Minimum direct gap, ionisation energy and electron affinity across films with (001) faces

Calculations with PBE+D3 in GPAW 26.7.0 supplied the minimum direct gap, ionisation energy and electron affinity shown for the 6 films with (001) faces in this table. The crystal structures used here had been relaxed beforehand with PBEsol.

```
crystal,crystal structure,film,minimum direct gap (eV),ionisation energy (eV),electron affinity (eV)
BiAsO4(001),I4_1/a,8.7 Å,2.74,6.9,4.267
BeO(001),P4_2/mnm,12.1 Å,5.49,7.0,1.476
Na5Br2Cl3(001),C2/m,12.8 Å,4.54,6.6,2.033
NaBr(001),rock salt,5.9 Å,4.39,6.5,2.117
SiO2(001),P4_12_12,7.0 Å,3.98,7.8,3.837
TeO2(001),P4_32_12,9.3 Å,2.67,5.3,2.816
```

No crystal here exceeds BeO(001) in minimum direct gap, and none falls below TeO2(001), whose value of 2.67 eV compares with 5.49 eV for BeO(001). Sorting the table by electron affinity shows the minimum direct gap changing in the opposite direction in most cases, if not in all. Compare BiAsO4(001) with TeO2(001). The former has the larger electron affinity, 4.267 eV against 2.816 eV, but its minimum direct gap is larger, 2.74 eV against 2.67 eV.